All values in the table below are results of calculations with LDA in GPAW 26.7.0. They give the density, volume per atom and formation energy of 9 crystals that contain lead.

```
crystal       structure  density (g/cm³)  volume per atom (Å³)  formation energy (eV/atom)
Si7PbC8           F-43m            4.724                  11.0                        0.05
LiPbBi     half-Heusler            7.499                  31.2                       −0.12
Ba2CaPbO         P4/mmm            6.380                  28.0                       −1.56
Y6GaPbC2         P4/mmm            6.350                  21.8                       −0.62
SiGe2Pb            Pmm2            6.247                  25.3                        0.23
LiAlPbBi2          Pmmm            7.327                  29.9                        0.17
Si5Pb               P-1            4.346                  22.1                        0.20
SnPb2Se3          P-3m1            7.952                  26.8                       −0.49
SiPbC2            P-6m2            6.208                  17.3                        1.57
```

Crystals with a larger volume per atom tend to have a higher density as well. Of LiAlPbBi2 and SnPb2Se3, it is LiAlPbBi2 that has the larger volume per atom (29.9 Å³, against 26.8 Å³ for SnPb2Se3). Its density, however, is lower: 7.327 g/cm³ against 7.952 g/cm³. For any crystal, density follows from two quantities: the mean atomic mass and the volume per atom. Dividing the first, in u, by the second, in Å³, and multiplying by 1.6605 gives the density in g/cm³. A mean volume per atom of 16.7 Å³ is found for the 3 crystals that contain carbon, and one of 27.2 Å³ for the rest. With respect to the volume per atom, the extremes are LiPbBi at 31.2 Å³ and Si7PbC8 at 11.0 Å³. For Y6GaPbC2 and Si5Pb, nearly equal values of volume per atom (21.8 Å³, 22.1 Å³) are accompanied by clearly different values of density (6.350 g/cm³, 4.346 g/cm³). Whether each of these crystals can be synthesized is not decided by such calculations, and some are known only as computed structures.